The table below lists the density of states near the Fermi level and work function of 10 films that contain platinum, calculated with r2SCAN in VASP. Before these calculations, the structures had been relaxed with LDA.

```json
[
  {"crystal": "NiPt2IrSi4(100)", "crystal structure": "–", "film": "7 Å, Ni at the surface", "DOS within 0.2 eV of the Fermi level (states/eV per atom)": 0.4, "work function (eV)": 4.790},
  {"crystal": "PtIrSi2(100)", "crystal structure": "–", "film": "7 Å, Ir at the surface", "DOS within 0.2 eV of the Fermi level (states/eV per atom)": 0.4, "work function (eV)": 4.961},
  {"crystal": "Ni4PtSi2Ge(100)", "crystal structure": "–", "film": "9 Å, Pt at the surface", "DOS within 0.2 eV of the Fermi level (states/eV per atom)": 0.5, "work function (eV)": 5.076},
  {"crystal": "Ni2PdPtSi2(11-20)", "crystal structure": "P3m1", "film": "5.8 Å", "DOS within 0.2 eV of the Fermi level (states/eV per atom)": 0.5, "work function (eV)": 4.958},
  {"crystal": "Pt2IrRuSi4(100)", "crystal structure": "–", "film": "7 Å, Ru at the surface", "DOS within 0.2 eV of the Fermi level (states/eV per atom)": 0.5, "work function (eV)": 4.816},
  {"crystal": "CuPt(10-11)", "crystal structure": "R-3m", "film": "4.6 Å", "DOS within 0.2 eV of the Fermi level (states/eV per atom)": 0.7, "work function (eV)": 5.460},
  {"crystal": "FeCoNiPt(110)", "crystal structure": "P4mm", "film": "3.7 Å", "DOS within 0.2 eV of the Fermi level (states/eV per atom)": 0.8, "work function (eV)": 4.935},
  {"crystal": "ZnPt3(111)", "crystal structure": "Cu3Au type", "film": "6.7 Å", "DOS within 0.2 eV of the Fermi level (states/eV per atom)": 0.9, "work function (eV)": 5.253},
  {"crystal": "CdNiPt2(010)", "crystal structure": "C2/m", "film": "6.9 Å", "DOS within 0.2 eV of the Fermi level (states/eV per atom)": 1.2, "work function (eV)": 4.501},
  {"crystal": "PdPt(100)", "crystal structure": "P4/nmm", "film": "6.9 Å", "DOS within 0.2 eV of the Fermi level (states/eV per atom)": 1.7, "work function (eV)": 4.827}
]
```

We see no clear connection between the density of states near the Fermi level and the work function among these crystals.